The table below lists the net spin moment per atom and band gap of 8 films with (11-20) faces that contain oxygen, calculated with PBEsol in VASP 6.6.1.

| crystal | crystal structure | film | net moment per atom (μB) | band gap (eV) |
|---|---|---|---|---|
| Gd2O3(11-20) | P-3m1 | 3.7 Å | 2.8 | 2.4 |
| KGdO2(11-20) | R-3m | 7.0 Å | 1.8 | 2.0 |
| LaGdO3(11-20) | P3m1 | 5.7 Å | 1.4 | 2.2 |
| MnAsO3(11-20) | R3m | 8.2 Å | 0.8 | 0.0 |
| Pr2SeO2(11-20) | P-3m1 | 3.9 Å | 0.8 | 0.0 |
| ZnCoSO(11-20) | P3m1 | 5.2 Å | 0.8 | 0.0 |
| AmRbO2F2(11-20) | R-3m | 4.2 Å | 0.7 | 0.2 |
| CoPtO2(11-20) | R-3m | 8.4 Å | 0.1 | 0.0 |

Of the crystals listed, 3 contain gadolinium. Their mean band gap is 2.2 eV, against 0.0 eV for the remainder. On the whole, band gap increases along with net spin moment per atom: where the net spin moment per atom is larger, the band gap is usually larger too. Exceptions exist, such as MnAsO3(11-20) compared with AmRbO2F2(11-20). The net spin moment per atom of MnAsO3(11-20) (0.8 μB) is larger than that of AmRbO2F2(11-20) (0.7 μB), but its band gap (0.0 eV) is smaller than 0.2 eV.